The table below lists the maximum shift of a host atom, defect formation energy and outward shift of the neighbours of 11 point defects in crystals that contain indium. All values were calculated with PET-OMAD-S in UPET.

```
crystal,crystal structure,defect,max. shift of a host atom (Å),defect formation energy (eV),mean outward shift of neighbours (Å)
AlInSbN,R3m,"Sb vacancy, cell of 27 atoms",0.5,0.534,-0.471
Y3Sc2InN6,Pmm2,"N vacancy (site 4 of 6), cell of 23 atoms",0.1,2.491,0.010
In4SbAsP2,Pmm2,"P-on-In antisite (next to 1 As, 2 P and 1 Sb), cell of 32 atoms",0.2,1.708,-0.221
TaInSe2,P-6m2,"In vacancy, cell of 35 atoms",0.0,0.827,-0.044
AlGaIn2P4,P3m1,"Al-on-In antisite (site 1 of 2), cell of 32 atoms",0.1,-0.803,-0.128
Ga2In2Sb3As,R3m,"As-on-In antisite (site 2 of 2), cell of 32 atoms",0.0,0.875,-0.040
GaInAs2,R3m,"Ga vacancy, cell of 27 atoms",2.2,2.251,-0.597
AlGaInSb2P,C222_1,"Ga vacancy, cell of 23 atoms",0.4,2.079,-0.360
In4BSb3As2,R3m,"Sb vacancy (next to 4 In), cell of 29 atoms",0.6,1.070,-0.406
GaInTe2,P4/mmm,"Ga-on-Te antisite (next to 4 Ga and 2 In), cell of 32 atoms",0.6,0.994,-0.251
AlGa2InSe6,R3,"Ga vacancy (site 2 of 2), cell of 29 atoms",0.2,3.103,-0.109
```

The outward shift of the neighbours and the maximum shift of a host atom broadly run in opposite directions. The N vacancy in Y3Sc2InN6 and the In vacancy in TaInSe2 form an exception. The outward shift of the neighbours of the N vacancy in Y3Sc2InN6 (0.010 Å) is larger than that of the In vacancy in TaInSe2 (-0.044 Å). Even so, the maximum shift of a host atom of the N vacancy in Y3Sc2InN6 (0.1 Å) is larger than that of the In vacancy in TaInSe2 (0.0 Å). Among these crystals, the N vacancy in Y3Sc2InN6 reaches the largest outward shift of the neighbours. The crystal with the smallest outward shift of the neighbours is the Ga vacancy in GaInAs2.

The defect energies are for neutral defects. They assume that atoms are exchanged with the pure elements.